Crystals of space group C222 that contain germanium: calculated mean nearest-neighbour distance and lattice parameter b

For 8 crystals of space group C222 that contain germanium, the table reports mean nearest-neighbour distance and lattice parameter b as obtained from calculations with PBEsol. These calculations were carried out in Quantum ESPRESSO 7.5.

```
crystal	mean nearest-neighbour distance (Å)	b (Å)
HfTi2VSi4Ge4	2.55	8.6710
Ti4GeSnO12	1.79	9.8943
HfSi2GeO8	1.82	9.3122
Ge2BiSb3Te8	2.97	11.9852
Sc2GeSnSb2Te8	2.91	11.8648
Ti2TaSi4Ge2	2.56	8.2649
Ge2BiSb3S8	2.67	10.7852
Ge2BiSb3Se8	2.78	11.2089
```

Crystals with a larger mean nearest-neighbour distance tend to have a larger lattice parameter b. The trend does not hold for Ti2TaSi4Ge2 relative to Ti4GeSnO12. The mean nearest-neighbour distance is larger for Ti2TaSi4Ge2 (2.56 Å) than for Ti4GeSnO12 (1.79 Å). The lattice parameter b of Ti2TaSi4Ge2 (8.2649 Å) is nonetheless smaller than that of Ti4GeSnO12 (9.8943 Å).